**Record of band gaps for crystals that contain boron**

For 11 crystals that contain boron, the band gaps were calculated with LDA using ABINIT. The results are tabulated below. Before these runs, the structures had been relaxed using PBE+D3(BJ). The mean atomic mass in the table was not calculated in these runs. It follows from the formula.

```
crystal	mean atomic mass (u)	band gap (eV)
AlB5Sb6 (P-6m2)	68	0.000
Al2B2AsPN2 (P-6m2)	26	0.000
AlBAs2 (P-3m1)	47	0.000
AlBP2 (P-3m1)	25	0.000
B2PN (Cmm2)	17	0.473
AlB3PN3 (Pmm2)	17	1.263
ScB7N8 (Amm2)	15	1.401
Al2GaB3N6 (Cm)	20	1.453
AlB7N8 (Amm2)	13	2.104
ScB5N6 (R32)	15	2.135
AlBN2 (P-6m2)	16	2.409
```

A higher mean atomic mass tended to go with a smaller band gap in this table. One case ran the other way: AlBN2, with the higher mean atomic mass (16 u against 13 u for AlB7N8), had a band gap of 2.409 eV, larger than the 2.104 eV of AlB7N8. Mean band gap: 1.405 eV for the 8 crystals that contain nitrogen, 0.000 eV for the others.